A table of point defects in crystals that contain silicon with their maximum atomic spin moment and maximum gap near the Fermi level

Here we collect 6 point defects in crystals that contain silicon together with their maximum atomic spin moment and maximum gap near the Fermi level. Every value was calculated with PBE+D3(BJ), using VASP. The crystal structures used here had been relaxed beforehand with r2SCAN.

```
crystal   crystal structure                                     defect  max. spin moment of an atom (μB)  max. gap near the Fermi level (eV)
Si3N4                P6_3/m  N vacancy (site 2 of 2), cell of 41 atoms                               0.1                               2.440
Si5GeN8                 I-4                                     20% In                               0.1                               2.239
ZnSiCl6                 R-3               Zn vacancy, cell of 31 atoms                               0.1                               2.634
Cs2SiF6               Fm-3m          Cu interstitial, cell of 37 atoms                               0.3                               2.210
Si3Ge3N8                 Pm                  C-doped, cell of 28 atoms                               0.4                               2.190
Ge2SiN4               I-42d               Si vacancy, cell of 27 atoms                               0.5                               1.666
```

The maximum gap near the Fermi level ranges from 1.666 eV for the Si vacancy in Ge2SiN4 up to 2.634 eV for the Zn vacancy in ZnSiCl6. Crystals with a larger maximum atomic spin moment mostly have a smaller maximum gap near the Fermi level. The 3 crystals that contain germanium have a mean maximum gap near the Fermi level of 2.032 eV, the others one of 2.428 eV.